## Calculated elastic constant C33 and minimum optical phonon frequency of crystals that contain copper

Listed below are the elastic constant C33 and minimum optical phonon frequency of 17 crystals that contain copper, as calculated with PET-OMAD-S in UPET.

<table>
<tr><th>crystal</th><th>C33 (GPa)</th><th>min. optical phonon at Γ (cm⁻¹)</th></tr>
<tr><td>ZrCu2Sb2 (P-3m1)</td><td>63</td><td>-77</td></tr>
<tr><td>Cu2HgPbTe4 (I-42m)</td><td>59</td><td>34</td></tr>
<tr><td>TlCu2S2 (I4/mmm)</td><td>59</td><td>34</td></tr>
<tr><td>ZrCuAgHgS4 (I-4)</td><td>79</td><td>37</td></tr>
<tr><td>InCuAu2 (P-6m2)</td><td>159</td><td>48</td></tr>
<tr><td>In4CuAg (I422)</td><td>92</td><td>59</td></tr>
<tr><td>Al4CuAg (P4/mmm)</td><td>103</td><td>65</td></tr>
<tr><td>Na2InCuP2 (P-4m2)</td><td>71</td><td>75</td></tr>
<tr><td>Al4CuAu (I422)</td><td>175</td><td>79</td></tr>
<tr><td>SrCu2Se2 (I4/mmm)</td><td>112</td><td>81</td></tr>
<tr><td>Al4CuIr (R-3m)</td><td>191</td><td>96</td></tr>
<tr><td>CuRh3 (P-6m2)</td><td>400</td><td>99</td></tr>
<tr><td>Ta2CuRu (I4/mmm)</td><td>309</td><td>99</td></tr>
<tr><td>CuAgRu (I4mm)</td><td>203</td><td>110</td></tr>
<tr><td>Mg2CuAsP (P3m1)</td><td>95</td><td>111</td></tr>
<tr><td>ScCuS2 (P3m1)</td><td>155</td><td>112</td></tr>
<tr><td>MgZnCu6 (P4/mmm)</td><td>155</td><td>122</td></tr>
</table>

In most cases, the elastic constant C33 is higher where the minimum optical phonon frequency is higher. One deviation is seen for Mg2CuAsP compared with Al4CuAu: the minimum optical phonon frequency is higher for Mg2CuAsP (111 cm⁻¹) than for Al4CuAu (79 cm⁻¹), whereas the elastic constant C33 of Mg2CuAsP (95 GPa) is lower than that of Al4CuAu (175 GPa). In the comparison of MgZnCu6 with CuRh3, a similar deviation is observed. The higher minimum optical phonon frequency is found for MgZnCu6, with 122 cm⁻¹ against 99 cm⁻¹, while the elastic constant C33 of MgZnCu6, 155 GPa, is lower than the 400 GPa calculated for CuRh3.

In the table, negative phonon frequencies denote imaginary frequencies, which indicate that the structure is not stable in this form.